Longitudinal speed of sound, volume per atom and transverse speed of sound of crystals of space group C2/m

This record gives calculated longitudinal speed of sound, volume per atom and transverse speed of sound for 9 crystals of space group C2/m. The calculations were run in SevenNet with SevenNet-0.

| crystal | longitudinal speed of sound (km/s) | volume per atom (Å³) | transverse speed of sound (km/s) |
|---|---|---|---|
| Bi4SbIO4 | 2.57 | 21.860 | 1.46 |
| AgAu3Pd2 | 3.31 | 17.147 | 1.23 |
| Ge4Te2SeS | 4.39 | 24.352 | 2.54 |
| Fe2CoNi3Pd2 | 4.44 | 12.146 | 2.32 |
| La2AlGaO6 | 5.89 | 11.655 | 2.75 |
| TaVSi4 | 6.25 | 13.893 | 3.06 |
| YSc2InN4 | 7.06 | 12.677 | 3.91 |
| ScInSi2O7 | 7.54 | 12.137 | 3.88 |
| Ti4CN3 | 9.62 | 9.724 | 5.42 |

In most cases, the crystals with the larger volume per atom showed the lower longitudinal speed of sound. TaVSi4 and Fe2CoNi3Pd2 went against this trend. TaVSi4 had the larger volume per atom of the two (13.893 Å³ against 12.146 Å³), yet its longitudinal speed of sound was higher: 6.25 km/s against 4.44 km/s. Fe2CoNi3Pd2 (12.146 Å³) and ScInSi2O7 (12.137 Å³) were nearly equal in volume per atom. The longitudinal speed of sound, however, was 4.44 km/s for Fe2CoNi3Pd2 and 7.54 km/s for ScInSi2O7. Of all entries, Ge4Te2SeS had the largest volume per atom (24.352 Å³) and Ti4CN3 the smallest (9.724 Å³).